The table lists band gap and lattice parameter a for 10 crystals of space group P6_3mc, calculated with optB88-vdW in VASP.

| crystal | band gap (eV) | a (Å) |
|---|---|---|
| SiC | 2.372 | 3.0938 |
| GeC | 2.116 | 3.2772 |
| ZnS | 1.992 | 3.8378 |
| Y2AlN3 | 1.802 | 3.6244 |
| SnS2 | 1.008 | 3.7082 |
| WSeS | 0.944 | 3.2583 |
| ZrSiC2 | 0.865 | 3.3130 |
| AlIn2N3 | 0.414 | 3.4086 |
| SnSeS | 0.000 | 3.7780 |
| WC | 0.000 | 3.1571 |

With lattice parameters a of 3.2772 Å and 3.2583 Å, GeC and WSeS are almost alike in this respect, but the band gap is 2.116 eV for GeC and 0.944 eV for WSeS. No clear connection between lattice parameter a and band gap can be seen among these crystals.